Here we turn to 8 point defects in crystals that contain nitrogen. Their maximum gap near the Fermi level, change in volume per atom and distance to the site's neighbours, as listed in the table, come from calculations with LDA performed in VASP.

```
crystal  crystal structure                                                            defect  max. gap near the Fermi level (eV)  change in volume (%)  mean distance to neighbours (Å)
Al5GaN6               P31m                                                          6.67% Zn                                 3.6                  0.74                            1.979
InB2N3            P6_3/mcm                                        Si-doped, cell of 36 atoms                                 1.1                  0.77                            1.652
GaAlN2                P3m1                                                          12.5% Sn                                 2.3                  2.96                            2.094
GaN                 Cmc2_1                12.5% C, +1.2% biaxial strain in the (11-20) plane                                 1.7                  0.24                            1.949
Ga2InN3               P3m1                                        Si-doped, cell of 24 atoms                                 0.6                 -0.90                            1.799
BN                   I-4m2  C-doped, −2% biaxial strain in the (001) plane, cell of 32 atoms                                 3.8                  0.58                            1.564
Si3N4                 P31c                                         S-doped, cell of 28 atoms                                 3.0                  4.21                            2.084
ScInN2                Pmmn                                                            25% Mg                                 2.0                 -0.75                            2.255
```

At the upper end of the distance to the site's neighbours values stands ScInN2 with 25% Mg with 2.255 Å. The lower end is held by C-doped BN, with 1.564 Å. Ordering the crystals by change in volume per atom does not bring any clear order into their values of distance to the site's neighbours.